### Summary of elastic constant C11, volume per atom and shear modulus for crystals that contain copper

This memo collects calculated elastic constant C11, volume per atom and shear modulus for 12 crystals that contain copper. The calculations were run with WC in SIESTA. Unlike the other columns, the mean atomic mass comes from the formula alone, not from the calculations.

```
crystal       structure  mean atomic mass (u)  C11 (GPa)  volume per atom (Å³)  shear modulus (GPa)
Li3Cu        Cu3Au type                  21.1       37.0                14.648                   13
CuI         zinc blende                  95.2       62.9                26.305                   13
Cu2HgSiTe4        I-42m                 108.3       72.4                28.009                   20
GaCuTe2           I-42d                  97.1       76.6                27.576                   26
BaCu2Se2         I4/mmm                  84.5      115.7                21.158                   22
CuAg3        Cu3Au type                  96.8      155.3                15.580                   40
LaCuO2         P6_3/mmc                  58.6      169.8                17.798                   28
HfZnCu2         Heusler                  92.7      194.0                13.966                   57
MgCu2            P6/mmm                  50.5      194.5                13.914                   42
CuAu3        Cu3Au type                 163.6      222.5                15.847                   46
CuO            P4_2/mmc                  39.8      230.7                10.736                   18
CaCuO2           P4/mmm                  33.9      331.0                11.628                   75
```

The elastic constant C11 ranges from 37.0 GPa for Li3Cu to 331.0 GPa for CaCuO2. The shear modulus and the elastic constant C11 mostly move in the same direction. A crystal with a higher shear modulus usually also has a higher elastic constant C11. Compare CuAg3 and CuO: the shear modulus is higher for CuAg3 (40 GPa as opposed to 18 GPa), yet the elastic constant C11 of CuAg3 is lower, at 155.3 GPa against 230.7 GPa. The 3 crystals that contain oxygen have a mean elastic constant C11 of 243.8 GPa. For the others, the mean is 125.7 GPa.